Calculations with PET-MAD-S 1.6 in UPET provided the formation energy, Poisson's ratio and lattice parameter a of 6 crystals with the zinc-blende structure that contain selenium, which are listed in the table below. The column with the mean atomic mass is derived from the formula and not from any calculation.

```
crystal,formation energy (eV/atom),Poisson's ratio,mean atomic mass (u),a (Å)
HgSe,-0.2576,0.374,140,6.20
CdSe,-0.7641,0.357,96,6.13
MgSe,-1.4728,0.336,52,5.95
AgSe,0.0761,0.465,93,5.90
CuSe,-0.2017,0.402,71,5.43
BeSe,-0.9379,0.207,44,5.16
```

Among these crystals, AgSe has the highest Poisson's ratio, at 0.465, and BeSe the lowest, at 0.207. The Poisson's ratio and the formation energy tend to rise together: where the Poisson's ratio is higher, the formation energy is mostly higher too. The comparison of MgSe with BeSe departs from the trend: the Poisson's ratio is 0.336 for MgSe and 0.207 for BeSe, but the formation energy is -1.4728 eV/atom and -0.9379 eV/atom, so MgSe has the lower value.